# Elemental crystals: volume per atom and density

This table covers 10 elemental crystals. For each, it gives the volume per atom and density, calculated with RPBE in the unnamed code.

\begin{tabular}{lrrr}
\hline
crystal & structure & volume per atom (Å³) & density (g/cm³) \\
\hline
Ni & fcc & 11.17 & 8.72 \\
Rh & fcc & 14.31 & 11.94 \\
Ru & Pm-3n & 14.45 & 11.62 \\
Fe & diamond & 14.86 & 6.24 \\
Ru & Pm-3m & 16.13 & 10.41 \\
Ag & P6\_3/mmc & 18.69 & 9.58 \\
Sc & P6/mmm & 25.55 & 2.92 \\
Sn & fcc & 28.90 & 6.82 \\
Sn & Pm-3m & 30.21 & 6.53 \\
Sr & P6/mmm & 58.99 & 2.47 \\
\hline
\end{tabular}

The volume per atom ranges from 11.17 Å³ for Ni to 58.99 Å³ for Sr. In most cases, a higher density goes with a smaller volume per atom. Compare Ru (Pm-3n) with Ni. The density of Ru (Pm-3n) is higher, at 11.62 g/cm³ against 8.72 g/cm³. But its volume per atom is larger, at 14.45 Å³ against 11.17 Å³. Although the atoms of Ru (Pm-3n) take up more room, Ru (Pm-3n) has the higher density. Its atoms are heavier on average, at 101.07 u against 58.69 u for Ni. This fully explains the difference.

Measured volumes are usually slightly smaller than those from RPBE. Densities from RPBE are therefore slightly low.